The following table contains calculated values of elastic constant C33, elastic constant C44 and volume per atom for 18 crystals that contain magnesium. The calculations were carried out in MACE with MACE-MPA-0.

```
crystal       structure  C33 (GPa)  C44 (GPa)  volume per atom (Å³)
BaSrMg4Bi4        P-3m1         49         24                 33.64
BaMg2Sb2          P-3m1         57         28                 32.69
Mg4TeSe2S         I-42m         60         25                 27.71
Mg14InSb          P-6m2         67         14                 22.93
Mg2HgSeS2          P3m1         78         12                 25.76
MgCd4S5             R3m         85         13                 25.65
MgZnCd2Se2S2       P3m1         90         14                 25.89
Mg3Te2S           P-3m1         93         29                 23.61
MgGeSeC             R3m         96          3                 20.26
Mg2ZnCdSe4         R-3m        109         27                 21.19
MgPbS2             R-3m        112         41                 22.35
MgZn2S3            P3m1        119         21                 21.23
Mg4As2S          P4/mmm        131         25                 22.22
MgZn3O4          P4/mmm        238         95                 10.07
CaMgNb2P4        P4/mmm        249         39                 18.25
MgHfO3              R3c        267         94                 11.65
Mg2ZnCdO4          R-3m        270         58                 10.72
MgP2O6         P4_2/mnm        601        165                  8.22
```

The highest elastic constant C44 in the table is found for MgP2O6 (165 GPa), and the lowest elastic constant C44 for MgGeSeC (3 GPa). It can be seen that elastic constant C44 and elastic constant C33 mostly rise together: the crystals with a higher elastic constant C44 usually have a higher elastic constant C33. The trend does not hold everywhere. Compared with MgGeSeC, BaMg2Sb2 has a higher elastic constant C44 (28 GPa against 3 GPa), but its elastic constant C33 is lower (57 GPa against 96 GPa). If only the 4 crystals that contain oxygen are considered, a mean elastic constant C44 of 103 GPa is obtained, compared with 22 GPa for the remaining crystals.